I ran PBE calculations in VASP for 8 point defects in crystals that contain aluminium and collected their defect formation energy, outward shift of the neighbours and maximum shift of a host atom in the table below.

| crystal | crystal structure | defect | defect formation energy (eV) | mean outward shift of neighbours (Å) | max. shift of a host atom (Å) |
|---|---|---|---|---|---|
| AlGaSbP | R3m | Sb vacancy, cell of 27 atoms | 2.106 | −0.3 | 0.6 |
| Ti2Al2RhRu3 | I-4m2 | Ru-on-Rh antisite, cell of 32 atoms | 0.820 | 0.0 | 0.0 |
| AlIn3O6 | R3 | In-on-Al antisite, cell of 40 atoms | 3.815 | 0.2 | 0.2 |
| TaAl3 | I4/mmm | Ta-on-Al antisite (site 2 of 2), cell of 36 atoms | 1.098 | 0.0 | 0.0 |
| Al3GaAs3P | R3m | Al-on-As antisite (next to 3 Al and 1 Ga), cell of 32 atoms | 2.960 | 0.1 | 0.1 |
| Al2Ga3P3N2 | R3m | Ga-on-Al antisite (next to 1 N), cell of 30 atoms | 0.811 | 0.0 | 0.0 |
| AlIn3P4 | P-43m | Al-on-P antisite, cell of 32 atoms | 3.087 | 0.1 | 0.2 |
| EuAl9Co2 | P6/mmm | Co vacancy, cell of 23 atoms | 2.263 | 0.0 | 0.1 |

Sorting by outward shift of the neighbours roughly sorts by defect formation energy too, since larger outward shifts of the neighbours tend to come with higher defect formation energies. An exception is the Ga-on-Al antisite in Al2Ga3P3N2: its outward shift of the neighbours is larger than that of the Sb vacancy in AlGaSbP (0.0 Å against −0.3 Å), yet its defect formation energy is lower (0.811 eV against 2.106 eV).